Calculated ionisation energy and layer spacing of sheets that contain bismuth

The table below lists the ionisation energy and layer spacing of 9 sheets that contain bismuth. All values were calculated with r2SCAN+rVV10 in VASP 6.6.1.

| crystal | form | ionisation energy (eV) | layer spacing (Å) |
|---|---|---|---|
| Ge2Bi2Se5 | 2 layers | 5.5 | 16.339 |
| PbBi2Te4 | 2 layers | 5.3 | 14.326 |
| SnBiSbTe4 | 2 layers | 4.9 | 14.092 |
| GeBi2Te4 | 2 layers | 5.1 | 14.005 |
| Bi2Te3 | turned 180°, Te over a deeper Te | 5.3 | 10.660 |
| BiSbTeSe2 | 2 layers | 5.6 | 9.939 |
| Bi2Se2S | 2 layers | 5.9 | 9.717 |
| Bi2S3 | 2 layers | 6.4 | 9.395 |
| AgBiP2Se6 | 2 layers | 5.7 | 6.760 |

On the whole, the layer spacing decreased as the ionisation energy increased, so that crystals with a higher ionisation energy mostly had a smaller layer spacing. An exception to this tendency was Ge2Bi2Se5: its ionisation energy was higher than that of GeBi2Te4 (5.5 eV against 5.1 eV), yet its layer spacing was larger (16.339 Å against 14.005 Å). The layer spacing ranged from 6.760 Å for AgBiP2Se6 to 16.339 Å for Ge2Bi2Se5.